I ran r2SCAN calculations in the unnamed code for 7 films with (100) faces that contain oxygen. The table gives the resulting net spin moment per atom and work function for each of them. The crystal structures come from an earlier relaxation with PBE.

```
crystal       crystal structure                    film  net moment per atom (μB)  work function (eV)
LiLaVO4(100)             P4/nmm                   3.8 Å                      0.14                 2.7
TiNbO4(100)               I-4m2                   5.9 Å                      0.06                 3.7
TiVO4(100)               Pmn2_1                   8.7 Å                      0.17                 4.7
VTeO(100)                  Cmmm                  12.8 Å                      0.41                 5.2
V2SeO3(100)                   –  9 Å, Se at the surface                      0.42                 5.5
VO2(100)               P4_2/mnm                  13.7 Å                      0.33                 6.1
V2SO3(100)                    –   9 Å, S at the surface                      0.34                 6.2
```

As a rule, where the net spin moment per atom is larger, the work function is larger too. Not every pair fits. The work function of VTeO(100) is smaller than that of VO2(100) (5.2 eV against 6.1 eV), although the net spin moment per atom of VTeO(100) is larger (0.41 μB against 0.33 μB). Of all entries, V2SeO3(100) has the largest net spin moment per atom, at 0.42 μB, and TiNbO4(100) the smallest, at 0.06 μB.